The table lists the density, Poisson's ratio and transverse speed of sound of 8 crystals that contain indium, calculated with PBE in the unnamed code.

| crystal | density (g/cm³) | Poisson's ratio | transverse speed of sound (km/s) |
|---|---|---|---|
| AlInP2 (Cm) | 3.610 | 0.2699 | 3.3 |
| In2AsP (R3m) | 4.977 | 0.2820 | 2.3 |
| GaIn2SbAs2 (P-3m1) | 6.575 | 0.3514 | 1.7 |
| In6SbAs5 (Pm) | 5.341 | 0.2807 | 2.1 |
| In2Ag3BiO6 (C2/m) | 7.223 | 0.3752 | 1.9 |
| Ga3In2P5 (C2) | 4.298 | 0.2485 | 3.1 |
| InNi2Ag (P4/mmm) | 9.513 | 0.3223 | 2.3 |
| In4AsPO10 (P1) | 5.562 | 0.2765 | 2.7 |

AlInP2 has the highest transverse speed of sound, 3.3 km/s, and GaIn2SbAs2 the lowest, 1.7 km/s. In most cases, the crystals with the higher Poisson's ratio have the lower transverse speed of sound. Exceptions exist. For InNi2Ag, the Poisson's ratio is 0.3223 and the transverse speed of sound 2.3 km/s, for In6SbAs5 they are 0.2807 and 2.1 km/s, so the Poisson's ratio of InNi2Ag is higher while its transverse speed of sound is higher. The mean transverse speed of sound is 2.9 km/s among the 4 crystals that contain phosphorus and 2.0 km/s among the rest. With PBE, calculated volumes usually exceed measured ones slightly, so densities come out slightly low.